**A comparison of band gaps across crystals that contain rubidium**

This section turns to 8 crystals that contain rubidium, whose band gaps were computed with GLLB-SC as implemented in GPAW and are listed in the table that follows. Before these calculations were carried out, the crystal structures had been relaxed with a different method, PBEsol. The mean atomic mass requires no calculation, since it is fixed by the chemical formula alone.

| crystal | structure | band gap (eV) | mean atomic mass (u) |
|---|---|---|---|
| Rb4HCl3 | P4/mmm | 7.62 | 56 |
| Rb2AgSbCl6 | Fm-3m | 2.22 | 61 |
| RbAgO | I4/mmm | 3.70 | 70 |
| RbAsF6 | R-3 | 8.98 | 34 |
| Rb2TlBiCl6 | Fm-3m | 3.14 | 80 |
| Rb2SI3Br3 | R3m | 1.44 | 91 |
| Rb2Sn2O3 | R-3m | 2.34 | 65 |
| RbCuO | I4/mmm | 3.51 | 55 |

Looking across the table, the mean atomic mass is mostly lower where the band gap is larger, even if this does not hold for every pair of crystals. RbAgO runs against this tendency: its band gap of 3.70 eV is larger than that of Rb2AgSbCl6 (2.22 eV), yet its mean atomic mass, 70 u, is higher than the 61 u found for Rb2AgSbCl6. Within this set, RbAsF6 has the largest band gap, at 8.98 eV, whereas Rb2SI3Br3 has the smallest band gap, at 1.44 eV.